**Notes on sheets that contain tin: minimum direct gap and electron affinity**

Here are 12 sheets that contain tin. For each one we give the minimum direct gap and electron affinity, calculated with r2SCAN+D3(BJ) in VASP. The structures used here come from an earlier relaxation with PBE+D3(BJ).

| crystal | form | minimum direct gap (eV) | electron affinity (eV) |
|---|---|---|---|
| Mg2SnBr6 | single layer | 3.59 | 3.4 |
| GeSn3Se8 | 2 layers | 0.65 | 5.6 |
| Na2SnH6O6 | 2 layers | 4.36 | 1.7 |
| SnPbO2 | 2 layers | 2.58 | 3.7 |
| SnS2 | turned 180°, S over S | 2.04 | 5.3 |
| MgSn2O3 | 2 layers | 1.89 | 3.8 |
| BaSnF4 | 2 layers | 3.82 | 2.1 |
| SnPb3I8 | single layer | 2.75 | 3.6 |
| Sn3Se2S4 | single layer | 1.27 | 5.2 |
| SnO2 | single layer | 3.70 | 5.6 |
| SnO | 3 layers | 2.23 | 3.8 |
| SnSe2 | single layer | 1.39 | 5.3 |

Compare the electron affinity with the minimum direct gap. On the whole, a larger electron affinity comes with a smaller minimum direct gap. SnO2 and MgSn2O3 break the pattern. SnO2 has the larger electron affinity, at 5.6 eV against 3.8 eV. Its minimum direct gap, 3.70 eV, is larger than the 1.89 eV of MgSn2O3.